This table gathers calculated gap between filled and empty levels and outward shift of the neighbours for 10 point defects in crystals that contain cadmium. The calculations were done in VASP 6.6.1 with PBEsol.

| crystal | crystal structure | defect | gap between filled and empty levels (eV) | mean outward shift of neighbours (Å) |
|---|---|---|---|---|
| Zn4CdTe5 | R3m | Zn vacancy (site 3 of 4), cell of 29 atoms | 0.00 | -0.2 |
| Zn3CdSe2S2 | P3m1 | Se vacancy (next to 3 Cd and 1 Zn), cell of 31 atoms | 1.45 | -0.3 |
| ZnCd2Hg3Te6 | P3m1 | Hg vacancy (site 3 of 3), cell of 35 atoms | 0.00 | -0.3 |
| TiCd2SnO6 | R3 | Ti vacancy, cell of 39 atoms | 0.00 | 0.2 |
| MgCd2S3 | P3m1 | S vacancy (next to 1 Cd and 3 Mg), cell of 23 atoms | 1.51 | -0.2 |
| MgZnCd2S4 | P3m1 | Cd-on-Zn antisite, +0.5% biaxial strain in the (0001) plane, cell of 32 atoms | 1.54 | 0.1 |
| MgZn4CdO6 | Cm | Mg-on-Zn antisite (site 3 of 4), cell of 24 atoms | 0.76 | 0.0 |
| Zn3Cd3Te5Se | P3m1 | Te vacancy (site 4 of 5), cell of 35 atoms | 0.34 | -0.7 |
| Zn2CdTe3 | P3m1 | Te vacancy (next to 4 Zn), cell of 23 atoms | 0.97 | -0.1 |
| AlInCdO4 | R3m | Al-on-In antisite, cell of 28 atoms | 0.96 | -0.2 |

We see no clear link between the outward shift of the neighbours and the gap between filled and empty levels among these crystals. The mean outward shift of the neighbours is -0.3 Å for the 4 crystals that contain tellurium and -0.1 Å for those that do not.